The table lists the minimum direct gap, bulk modulus and shear modulus of 13 crystals that contain silver, which I calculated with r2SCAN in the unnamed code.

\begin{tabular}{lrrr}
\hline
crystal & minimum direct gap (eV) & bulk modulus (GPa) & shear modulus (GPa) \\
\hline
NaAgTe (P4/nmm) & 1.0 & 31.9 & 13 \\
Ag2H6SeSO10 (P1) & 2.3 & 32.1 & 7 \\
AgInTe2 (I-42d) & 0.5 & 41.6 & 14 \\
KNa2AgO2 (I4mm) & 2.6 & 42.6 & 8 \\
Ag2HgSiTe4 (I-42m) & 0.2 & 44.4 & 14 \\
Ag3Br2Cl (P-3m1) & 1.6 & 47.0 & 10 \\
Zn2AlAgTe4 (I-42m) & 1.6 & 48.7 & 21 \\
Li3Ag5O4 (C2/m) & 1.1 & 52.8 & 11 \\
In2Ag2SeS3 (C2) & 0.7 & 56.1 & 15 \\
ZnAg2SiSe4 (I-4) & 1.4 & 57.9 & 16 \\
AlGaAg2S4 (I-4) & 2.0 & 69.4 & 20 \\
LaAgO2 (R-3m) & 3.5 & 99.2 & 23 \\
AgSbO3 (Fd-3m) & 0.9 & 148.8 & 74 \\
\hline
\end{tabular}

LaAgO2 has the largest minimum direct gap in the table (3.5 eV), and Ag2HgSiTe4 has the smallest minimum direct gap (0.2 eV). I find no clear link between the bulk modulus and the minimum direct gap in this set. Taking the 4 crystals that contain tellurium separately, I get a mean minimum direct gap of 0.8 eV. The other crystals average 1.8 eV. The calculations say nothing about whether each of these crystals can actually be made. Some are known only on paper.